Here we turn to 8 crystals of space group C222. Their band gap, lattice parameter a and Poisson's ratio, as calculated with PBE in the unnamed code, are listed in the table that follows.

<table>
<tr><th>crystal</th><th>band gap (eV)</th><th>a (Å)</th><th>Poisson's ratio</th></tr>
<tr><td>Zr3HfO8</td><td>3.993</td><td>5.6967</td><td>0.389</td></tr>
<tr><td>Cd6TeSeS4</td><td>0.654</td><td>6.0923</td><td>0.350</td></tr>
<tr><td>AlGa4InAs6</td><td>0.240</td><td>5.8136</td><td>0.242</td></tr>
<tr><td>Ti3SnO8</td><td>2.384</td><td>5.4268</td><td>0.371</td></tr>
<tr><td>Zr3TiO8</td><td>2.930</td><td>5.6098</td><td>0.388</td></tr>
<tr><td>W2MoSn6</td><td>0.000</td><td>5.2497</td><td>0.274</td></tr>
<tr><td>In6AsP5</td><td>0.266</td><td>5.9966</td><td>0.277</td></tr>
<tr><td>TiSn3O8</td><td>2.418</td><td>5.6101</td><td>0.355</td></tr>
</table>

Of the crystals in the table, Zr3HfO8 has the largest band gap, 3.993 eV, and W2MoSn6 the smallest, 0.000 eV. On the whole, crystals with a higher Poisson's ratio also tend to have a larger band gap, although the trend is not without exceptions. The tendency does not hold for Ti3SnO8 and TiSn3O8. With a higher Poisson's ratio (0.371 against 0.355), Ti3SnO8 still has a smaller band gap (2.384 eV against 2.418 eV). For the 4 crystals that contain oxygen, the mean band gap is 2.931 eV, and for all the others it is 0.290 eV.